### Crystals of space group P-4m2: formation energy and bulk modulus

Calculated values of formation energy and bulk modulus are given for 6 crystals of space group P-4m2. The calculations used SevenNet-l3i5 in SevenNet.

| crystal | formation energy (eV/atom) | bulk modulus (GPa) |
|---|---|---|
| GeSnC14 | 1.02 | 248.49 |
| AlTlSb2 | −0.03 | 37.07 |
| Nb6InPt | −0.20 | 174.52 |
| AlGa3As2P2 | −0.44 | 68.40 |
| MgHgS2 | −0.76 | 46.26 |
| Ba3Sr3GaBiO2 | −1.39 | 28.99 |

The highest bulk modulus belongs to GeSnC14 and the lowest bulk modulus to Ba3Sr3GaBiO2. As a tendency, a higher bulk modulus goes with a higher formation energy. For AlGa3As2P2 and AlTlSb2 the order is different: AlGa3As2P2 has the higher bulk modulus (68.40 GPa versus 37.07 GPa), while its formation energy (−0.44 eV/atom) is lower than that of AlTlSb2 (−0.03 eV/atom).